Each row holds one of 8 point defects in crystals that contain nitrogen, with its distance to the site's neighbours and change in volume per atom as calculated by optPBE-vdW in VASP.

| crystal | crystal structure | defect | mean distance to neighbours (Å) | change in volume (%) |
|---|---|---|---|---|
| HfN | rock salt | Cu-doped, cell of 54 atoms | 2.36 | -0.1 |
| MoN | P6_3/mmc | H-doped, cell of 32 atoms | 2.18 | -0.3 |
| Ta4Nb4CN3 | P3m1 | W-doped, cell of 48 atoms | 2.17 | -0.3 |
| Ti2GaN | P6_3/mmc | 12.5% C | 2.11 | 0.6 |
| Ta4N5 | I4/m | C-doped, cell of 36 atoms | 2.08 | 0.6 |
| Si3N4 | P31c | Pt-doped, cell of 28 atoms | 2.02 | 3.1 |
| BN | zinc blende | Cd-doped, cell of 54 atoms | 1.95 | 5.2 |
| Al6C3N2 | R-3m | Ga-doped, cell of 44 atoms | 1.95 | 0.3 |

A larger distance to the site's neighbours generally goes with a smaller change in volume per atom in this table. Compare Cu-doped HfN with W-doped Ta4Nb4CN3: Cu-doped HfN has a larger distance to the site's neighbours (2.36 Å against 2.17 Å), and still its change in volume per atom is larger (-0.1 % against -0.3 %).